Crystals of four elements: volume per atom and minimum direct gap

The table gives calculated values for 9 crystals of four elements. It shows the volume per atom and minimum direct gap. We used PBEsol in VASP 6.6.1 for all of them.

\begin{tabular}{lrr}
\hline
crystal & volume per atom (Å³) & minimum direct gap (eV) \\
\hline
Hf2SiGeO8 (Pm) & 10.472 & 2.6 \\
TaVCdO6 (P-1) & 12.565 & 2.3 \\
VBi2AsO8 (I-4) & 12.591 & 2.3 \\
Sr3TiSnO7 (I4mm) & 13.510 & 2.3 \\
SrNb2Sn3O9 (P-3m1) & 15.543 & 2.1 \\
SrTiAl2O6 (R32) & 10.044 & 2.0 \\
LaCdPO (R-3m) & 19.738 & 1.4 \\
Hg4Pb4SeS7 (Cm) & 28.851 & 1.0 \\
ZnCd4SeS4 (Cm) & 24.232 & 0.9 \\
\hline
\end{tabular}

The largest volume per atom belongs to Hg4Pb4SeS7, with 28.851 Å³. The smallest volume per atom belongs to SrTiAl2O6, with 10.044 Å³. In most cases, a larger volume per atom goes with a smaller minimum direct gap. There may be exceptions. VBi2AsO8 does not fit the trend when compared with SrTiAl2O6. It has the larger volume per atom of the two (12.591 Å³ and 10.044 Å³). However, its minimum direct gap is larger (2.3 eV and 2.0 eV).